# Crystals of space group Cmcm and their calculated mean nearest-neighbour distance, shear modulus and Poisson's ratio

The table below lists the mean nearest-neighbour distance, shear modulus and Poisson's ratio of 7 crystals of space group Cmcm, calculated with rVV10 in the unnamed plane-wave code. Unlike the other columns, the mean atomic mass is determined by the formula alone and is not a result of the calculations.

| crystal | mean atomic mass (u) | mean nearest-neighbour distance (Å) | shear modulus (GPa) | Poisson's ratio |
|---|---|---|---|---|
| WSe3 | 105 | 2.418 | 20.00 | 0.2568 |
| MoSe3 | 83 | 2.421 | 20.59 | 0.2566 |
| AuO2 | 76 | 2.012 | 26.50 | 0.2717 |
| NbS2 | 52 | 2.504 | 20.46 | 0.3252 |
| CuC2N3 | 22 | 1.300 | 5.18 | 0.3775 |
| B3P2N | 18 | 1.599 | 53.56 | 0.2375 |
| LiC2N3 | 12 | 1.365 | 17.06 | 0.2899 |

Among the crystals considered, B3P2N has the highest shear modulus (53.56 GPa) and CuC2N3 the lowest (5.18 GPa). Crystals with a higher shear modulus tend to have a lower Poisson's ratio. One departure from the trend involves AuO2 and WSe3: AuO2 has the higher shear modulus of the two (26.50 GPa versus 20.00 GPa) but the higher Poisson's ratio (0.2717 versus 0.2568).